### Point defects in crystals that contain niobium compared by density of states near the Fermi level, outward shift of the neighbours, maximum shift of a host atom and defect formation energy

For this comparison I took 6 point defects in crystals that contain niobium and calculated their density of states near the Fermi level, outward shift of the neighbours, maximum shift of a host atom and defect formation energy with PBEsol, using GPAW.

```
crystal     crystal structure                                              defect  DOS within 0.4 eV of the Fermi level (states/eV per atom)  mean outward shift of neighbours (Å)  max. shift of a host atom (Å)  defect formation energy (eV)
Nb3Al5                   Pmmm          Al vacancy (site 2 of 4), cell of 31 atoms                                                       0.50                                 -0.04                          0.127                           1.1
NbAl3                  I4/mmm   Nb-on-Al antisite (site 2 of 2), cell of 36 atoms                                                       0.30                                  0.00                          0.040                           1.5
Ta3NbSi4C8              I-4m2                        Si vacancy, cell of 31 atoms                                                       0.36                                  0.23                          0.255                           2.3
Nb3Ga2                 P4/mbm          Nb vacancy (4-fold site), cell of 29 atoms                                                       0.52                                 -0.13                          0.139                           3.0
NbSi2                  I4/mmm                        Nb vacancy, cell of 26 atoms                                                       0.45                                  0.03                          0.087                           3.1
Nb2W3                  I4/mmm  W vacancy (next to 4 Nb and 4 W), cell of 24 atoms                                                       0.67                                 -0.05                          0.075                           3.8
```

Crystals with a larger outward shift of the neighbours mostly turn out to have a lower density of states near the Fermi level. The tendency does not hold for the Si vacancy in Ta3NbSi4C8 compared with the Nb-on-Al antisite in NbAl3. Although the outward shift of the neighbours of the Si vacancy in Ta3NbSi4C8 is larger (0.23 Å against 0.00 Å), its density of states near the Fermi level, 0.36 states/eV per atom, is higher than the 0.30 states/eV per atom of the Nb-on-Al antisite in NbAl3. If I sort the table by density of states near the Fermi level, the W vacancy in Nb2W3 comes out on top at 0.67 states/eV per atom and the Nb-on-Al antisite in NbAl3 at the bottom at 0.30 states/eV per atom.

All defects here are neutral, and I give their energies for atoms exchanged with the pure elements.